For 7 crystals of three elements I ran HSE06 calculations in Quantum ESPRESSO 7.5 to get the maximum atomic spin moment and band gap. The values are in the table. All geometries come from an earlier relaxation with r2SCAN.

```
crystal,structure,max. spin moment of an atom (μB),band gap (eV)
MnSO4,Cmcm,4.235,4.8
Mn3MoO6,R-3,4.079,1.2
VZnF5,C2/c,1.519,3.3
MgVF5,C2/c,1.513,3.3
TiMnO3,R3c,4.143,3.1
Mg3CoF8,C2/m,2.630,4.5
Mn3WO6,R-3,4.138,2.5
```

MnSO4 has the largest maximum atomic spin moment in the table (4.235 μB), and MgVF5 has the smallest maximum atomic spin moment (1.513 μB). Sorting by the maximum atomic spin moment does not bring the band gap into any recognisable order. Averaged over the 4 crystals that contain oxygen, the maximum atomic spin moment is 4.149 μB. For the rest it is 1.887 μB. For Mn3MoO6 and TiMnO3 the maximum atomic spin moment is almost the same (4.079 μB, 4.143 μB). The band gap is not: 1.2 eV for Mn3MoO6, 3.1 eV for TiMnO3.